**Formation energy, maximum atomic spin moment and degree of spin polarisation near the Fermi level of crystals of space group P3m1**

The table lists 6 crystals of space group P3m1 with their formation energy, maximum atomic spin moment and degree of spin polarisation near the Fermi level. All values were calculated with PBE in CP2K.

| crystal | formation energy (eV/atom) | max. spin moment of an atom (μB) | degree of spin polarisation (%) |
|---|---|---|---|
| MnZn2CdO4 | −1.2881 | 4.68 | 67 |
| GaCuO2 | −1.0118 | 0.20 | 68 |
| Ti5TaC4 | −0.7063 | 0.28 | 18 |
| MnHgS2 | −0.4240 | 4.84 | 42 |
| In2CoSn | 0.2376 | 1.09 | 28 |
| VSi4SnC4 | 0.3135 | 2.40 | 2 |

No clear pattern connects the formation energy with the maximum atomic spin moment in this table.